Table of density, minimum direct gap and volume per atom for crystals that contain sulfur

This entry collects the density, minimum direct gap and volume per atom of 6 crystals that contain sulfur. The values are results of r2SCANh calculations performed with VASP 6.6.1. Unlike the other columns, the mean atomic mass requires no calculation, being fixed by the formula.

| crystal | structure | density (g/cm³) | minimum direct gap (eV) | volume per atom (Å³) | mean atomic mass (u) |
|---|---|---|---|---|---|
| ZnS | P6_3mc | 4.14 | 3.42 | 19.552 | 49 |
| HfZnCu2S4 | I-4 | 5.25 | 2.60 | 19.755 | 62 |
| Cu2ZnSnS4 | I-4 | 4.61 | 1.25 | 19.803 | 55 |
| CdCu2SnS4 | I-42m | 4.77 | 1.01 | 21.172 | 61 |
| Li2CdSnS4 | I-42m | 3.43 | 3.05 | 22.557 | 47 |
| Mg4Se3S | P-43m | 3.02 | 3.96 | 25.139 | 46 |

Of the crystals in the table, HfZnCu2S4 has the highest density, at 5.25 g/cm³, and Mg4Se3S the lowest, at 3.02 g/cm³. In this table the order by density is identical to the order by mean atomic mass for every crystal. The mean density is 4.88 g/cm³ for the 3 crystals that contain copper, as against 3.53 g/cm³ for the rest of the table.